**Computed electron affinity and mean nearest-neighbour distance of films with (10-11) faces that contain oxygen**

Listed here are 6 films with (10-11) faces that contain oxygen together with their electron affinity and mean nearest-neighbour distance, each obtained from a PBEsol calculation in GPAW 26.7.0.

```
crystal	crystal structure	film	electron affinity (eV)	mean nearest-neighbour distance (Å)
AlCoO3(10-11)	R-3	7.9 Å	5.74	1.816
TiO2(10-11)	P3_121	3.9 Å	4.78	1.868
MgGeO3(10-11)	R-3	8.2 Å	3.57	1.867
Y2TeO6(10-11)	R-3	19.5 Å	3.15	1.970
Lu2O3(10-11)	P-3m1	8.1 Å	2.18	2.188
La2O3(10-11)	P-3m1	8.9 Å	1.01	2.278
```

There is a broad tendency for the electron affinity to move opposite to the mean nearest-neighbour distance, so that a larger mean nearest-neighbour distance mostly comes with a smaller electron affinity. Compare TiO2(10-11) with MgGeO3(10-11). The former has the larger mean nearest-neighbour distance, 1.868 Å against 1.867 Å, but its electron affinity is larger, 4.78 eV against 3.57 eV.